This table reports calculated surface energy, work function and mean nearest-neighbour distance for 9 films that contain zirconium. All values come from PBE calculations performed in VASP.

\begin{tabular}{lrrrrr}
\hline
crystal & crystal structure & film & surface energy (J/m²) & work function (eV) & mean nearest-neighbour distance (Å) \\
\hline
Zr2TiN3(001) & I4/mmm & 20.3 Å & 1.09 & 2.2 & 2.1811 \\
Zr2Pt2SiGe(11-20) & R3m & 6.5 Å & 1.91 & 4.0 & 2.5737 \\
Zr5HfN6(100) & C2/m & 13.8 Å & 1.41 & 2.2 & 2.2372 \\
ZrSiS(100) & P4/nmm & 5.3 Å & 1.72 & 4.3 & 2.5558 \\
ZrAlNi(10-10) & P-62m & 6.0 Å & 2.10 & 3.6 & 2.5442 \\
ZrTiC2(11-20) & R-3m & 9.6 Å & 3.20 & 3.4 & 2.1258 \\
ZrPtSi(110) & half-Heusler & 6.5 Å & 1.96 & 3.9 & 2.5528 \\
ZrHfNi2Sn2(11-20) & R3m & 6.5 Å & 1.85 & 4.3 & 2.5924 \\
ZrTi2N3(001) & Immm & 13.9 Å & 2.70 & 3.3 & 2.1145 \\
\hline
\end{tabular}

On the whole, a larger mean nearest-neighbour distance is accompanied by a larger work function. Zr5HfN6(100) and ZrTiC2(11-20) go against this tendency. Zr5HfN6(100) has the larger mean nearest-neighbour distance of the two (2.2372 Å against 2.1258 Å). Yet its work function is smaller: 2.2 eV against 3.4 eV.